**Maximum zone-centre phonon frequency without LO shift and mean nearest-neighbour distance of crystals of four elements**

Given below are maximum zone-centre phonon frequency without LO shift and mean nearest-neighbour distance of 8 crystals of four elements, as calculated with PET-MAD-S 1.6 using UPET 0.3.1. The mean atomic mass is given by the chemical formula alone and was not calculated.

```
crystal             max. phonon at Γ, no LO shift (cm⁻¹)  mean nearest-neighbour distance (Å)  mean atomic mass (u)
HfTa3WC5 (Imm2)                                   633.17                                 2.21                 96.52
AlGa3In2Sb6 (Cm)                                  314.06                                 2.69                 99.70
TaSi2Ge2C (P3m1)                                  638.78                                 2.17                 65.73
ZnGeSn2P4 (I-4)                                   319.67                                 2.43                 62.42
Al5SbAs3P3 (Cm)                                   459.81                                 2.42                 47.86
YAlGa2N4 (Cm)                                     744.16                                 1.95                 38.92
CdHg4Te3Se2 (C2/m)                                130.66                                 2.91                145.55
Ca4NbPS8 (C2/m)                                   378.81                                 2.51                 38.62
```

A larger mean nearest-neighbour distance mostly goes with a lower maximum zone-centre phonon frequency without LO shift here. The trend is not followed by Ca4NbPS8 and ZnGeSn2P4. The mean nearest-neighbour distance of Ca4NbPS8 is larger (2.51 Å, against 2.43 Å for ZnGeSn2P4), while the maximum zone-centre phonon frequency without LO shift of Ca4NbPS8, at 378.81 cm⁻¹, is higher than the 319.67 cm⁻¹ of ZnGeSn2P4. The maximum zone-centre phonon frequency without LO shift ranges from 130.66 cm⁻¹ for CdHg4Te3Se2 to 744.16 cm⁻¹ for YAlGa2N4.